**Calculated band gap and formation energy of crystals that contain lithium**

The band gap and formation energy listed here for 15 crystals that contain lithium are calculated values (PBEsol, VASP).

```json
[
  {"crystal": "LiZnAlF6", "structure": "P312", "band gap (eV)": 5.6, "formation energy (eV/atom)": -3.0214},
  {"crystal": "NaLi7HfO6", "structure": "P1", "band gap (eV)": 4.8, "formation energy (eV/atom)": -2.2053},
  {"crystal": "Li2IBr", "structure": "R3m", "band gap (eV)": 3.9, "formation energy (eV/atom)": -1.5010},
  {"crystal": "Li7SbO6", "structure": "R3", "band gap (eV)": 3.7, "formation energy (eV/atom)": -1.9277},
  {"crystal": "Li4TaNb3O12", "structure": "R3", "band gap (eV)": 3.4, "formation energy (eV/atom)": -2.7060},
  {"crystal": "Li3Mg2AgC4O12", "structure": "P1", "band gap (eV)": 3.0, "formation energy (eV/atom)": -1.8514},
  {"crystal": "LiInTe2", "structure": "I-42d", "band gap (eV)": 1.5, "formation energy (eV/atom)": -0.5775},
  {"crystal": "LiPSO", "structure": "P3m1", "band gap (eV)": 1.4, "formation energy (eV/atom)": -0.7861},
  {"crystal": "Li9P2N", "structure": "R-3m", "band gap (eV)": 0.9, "formation energy (eV/atom)": -0.4879},
  {"crystal": "Li2CdCo6Si3", "structure": "Cmmm", "band gap (eV)": 0.0, "formation energy (eV/atom)": -0.2911},
  {"crystal": "LiAl2Pd", "structure": "Heusler", "band gap (eV)": 0.0, "formation energy (eV/atom)": -0.6501},
  {"crystal": "LiAu2H6", "structure": "P321", "band gap (eV)": 0.0, "formation energy (eV/atom)": 0.0466},
  {"crystal": "Li4SiGeP4", "structure": "Amm2", "band gap (eV)": 0.0, "formation energy (eV/atom)": -0.1672},
  {"crystal": "LiCdB2", "structure": "P-6m2", "band gap (eV)": 0.0, "formation energy (eV/atom)": 0.2295},
  {"crystal": "Li2FeO3", "structure": "C2/m", "band gap (eV)": 0.0, "formation energy (eV/atom)": -1.8070}
]
```

In this table, a larger band gap usually comes with a lower formation energy. An exception: LiInTe2 has a larger band gap than Li2FeO3 (1.5 eV against 0.0 eV), yet its formation energy is higher (-0.5775 eV/atom against -1.8070 eV/atom).